# Energy above the bulk and minimum direct gap for a set of sheets that contain sulfur

The table below holds the energy above the bulk and minimum direct gap for 12 sheets that contain sulfur. All values are computed with r2SCAN+D3(BJ) in GPAW 26.7.0.

| crystal | form | energy above the bulk (J/m²) | minimum direct gap (eV) |
|---|---|---|---|
| NbGaSe2S2 | single layer | 0.33 | 0.32 |
| Sb4Te4SeS | single layer | 0.35 | 0.99 |
| WS3 | 3 layers | 0.37 | 1.20 |
| BiSbS3 | 2 layers | 0.26 | 1.29 |
| In4TeSe2S | 2 layers | 0.25 | 1.43 |
| In2S3 | 3 layers | 0.30 | 1.48 |
| W3TeSe2S3 | single layer | 0.47 | 1.73 |
| W2MoSe2S4 | 2 layers | 0.46 | 1.73 |
| PtSn2Se5S | single layer | 0.30 | 1.87 |
| W3Se2S4 | single layer | 0.45 | 1.89 |
| GaIn3Se3S | single layer | 0.25 | 2.01 |
| SnS2 | single layer | 0.28 | 2.23 |

With minimum direct gap values of 1.87 eV and 1.89 eV, PtSn2Se5S and W3Se2S4 are almost alike in this respect. Their energy above the bulk values, 0.30 J/m² and 0.45 J/m², are not. The minimum direct gap and the energy above the bulk do not follow each other in any clear way here. The mean energy above the bulk comes to 0.44 J/m² over the 4 crystals that contain tungsten, and to 0.29 J/m² over all others.